For this exercise I calculated the surface energy and mean nearest-neighbour distance of 9 films with (10-10) faces with PBEsol, running Quantum ESPRESSO, and collected the results in the table below.

```
crystal          crystal structure    film  surface energy (J/m²)  mean nearest-neighbour distance (Å)
BeO(10-10)                wurtzite   9.3 Å                  1.520                                1.586
LaScO3(10-10)             P6_3/mmc   6.5 Å                  0.714                                2.087
Zr2CN(10-10)                  R-3m   4.7 Å                  3.437                                2.111
HgS(10-10)                  P6_3mc   7.2 Å                  0.295                                2.387
CoPd(10-10)                   R-3m   4.6 Å                  2.032                                2.417
Al3Pt2(10-10)                P-3m1  10.9 Å                  2.136                                2.481
Ir(10-10)                      hcp  14.1 Å                  2.703                                2.664
Ti2NbAl3(10-10)              P-3m1   3.9 Å                  2.066                                2.669
Pb(10-10)                      hcp   9.0 Å                  0.414                                3.355
```

No crystal in the table has a surface energy above that of Zr2CN(10-10) (3.437 J/m²) or below that of HgS(10-10) (0.295 J/m²). Surface energy does not follow mean nearest-neighbour distance here in any way I can make out.